# Films with (001) faces compared by work function, mean nearest-neighbour distance and density of states near the Fermi level

For a first look at films with (001) faces, the table shows the work function, mean nearest-neighbour distance and density of states near the Fermi level of 6 of them, as calculated with PBEsol in VASP 6.6.1.

```
crystal        crystal structure                     film  work function (eV)  mean nearest-neighbour distance (Å)  DOS within 0.2 eV of the Fermi level (states/eV per atom)
NiCu4Ag2(001)                  –   8 Å, Ag at the surface               4.476                               2.4914                                                      0.414
Pt4Ru(001)                     –  14 Å, Pt at the surface               5.020                               2.6686                                                      1.126
ZrTi2N3(001)                Immm                   13.8 Å               3.387                               2.0969                                                      0.373
NiAs2(001)                     –   9 Å, Ni at the surface               4.866                               2.2738                                                      0.487
Ni3TeS2(001)                   –  14 Å, Te at the surface               4.096                               2.2965                                                      0.703
Fe2Ni(001)                  Cmcm                    8.5 Å               4.494                               2.4258                                                      1.021
```

The mean nearest-neighbour distance runs from 2.0969 Å for ZrTi2N3(001) up to 2.6686 Å for Pt4Ru(001). As a general tendency, the density of states near the Fermi level is higher where the mean nearest-neighbour distance is larger. NiCu4Ag2(001) and Ni3TeS2(001) go against this. With 2.4914 Å, NiCu4Ag2(001) has the larger mean nearest-neighbour distance (for Ni3TeS2(001) it is 2.2965 Å), but the density of states near the Fermi level of NiCu4Ag2(001), 0.414 states/eV per atom, is lower than that of Ni3TeS2(001), 0.703 states/eV per atom.